I calculated the minimum direct gap and effective hole mass of 13 crystals of space group Cm with r2SCAN, using GPAW, and the values are collected in the table below. I should mention that the geometries were relaxed beforehand with PBE. Unlike the other columns, the mean atomic mass needs no calculation. The formula determines it.

```
crystal     minimum direct gap (eV)  hole mass (mₑ)  mean atomic mass (u)
Ge6SnTe6Se                    0.517            0.18                  99.9
AlGa7As8                      0.762            0.11                  69.7
AlGa5As6                      0.838            0.12                  68.8
AlGaSbP                       0.851            0.73                  62.4
Ga7InAs3P5                    1.268            0.18                  61.4
Ga5InP6                       1.452            0.27                  54.1
AlGa3AsP3                     1.765            0.23                  50.5
AlGaIn2N4                     1.119            0.33                  47.8
Al2Ga2AsP3                    1.658            0.32                  45.2
Al2GaAsP2                     1.947            0.34                  43.4
Al7InAs3P5                    1.966            0.33                  42.7
AlGa5N6                       2.615            0.48                  38.3
Al4AsP3                       2.070            0.34                  34.5
```

There is a loose tendency for crystals with a larger effective hole mass to have a lower mean atomic mass. I'd point out AlGaSbP and Al2Ga2AsP3 as a counterexample. AlGaSbP has an effective hole mass of 0.73 mₑ and Al2Ga2AsP3 one of 0.32 mₑ, while their mean atomic masses are 62.4 u and 45.2 u, so the mean atomic mass of AlGaSbP is higher. For the 8 crystals that contain arsenic I get a mean effective hole mass of 0.25 mₑ, against 0.40 mₑ for all the others.